The table lists the substitution energy and distance to the site's neighbours of 8 point defects in crystals that contain phosphorus, calculated with PET-OMAD-S in UPET 0.3.1.

| crystal | crystal structure | defect | substitution energy (eV) | mean distance to neighbours (Å) |
|---|---|---|---|---|
| GaAlP2 | P-4m2 | Hg-doped, cell of 32 atoms | 1.6 | 2.4969 |
| BaMg2P2 | P-3m1 | Cu-doped, cell of 30 atoms | 1.7 | 2.5318 |
| Sc7P3 | P6_3mc | W-doped, cell of 40 atoms | 0.5 | 2.5533 |
| NbP | I4_1md | As-doped, −2% biaxial strain in the (001) plane, cell of 36 atoms | 0.8 | 2.5586 |
| AlGa3AsP3 | Amm2 | Pb-doped, cell of 32 atoms | 2.0 | 2.6179 |
| In4As3P | Pmm2 | S-doped, cell of 32 atoms | −0.6 | 2.6485 |
| Sc2PBr3 | P4/mmm | Se-doped, cell of 24 atoms | −1.7 | 2.7803 |
| K4PCl | R-3m | S-doped, cell of 24 atoms | −2.4 | 3.2120 |

The substitution energy ranges from −2.4 eV for S-doped K4PCl to 2.0 eV for Pb-doped AlGa3AsP3. Crystals with a higher substitution energy tend to have a smaller distance to the site's neighbours, although not without exception. Compared with Hg-doped GaAlP2, Pb-doped AlGa3AsP3 has a higher substitution energy (2.0 eV against 1.6 eV) and nevertheless a larger distance to the site's neighbours (2.6179 Å against 2.4969 Å).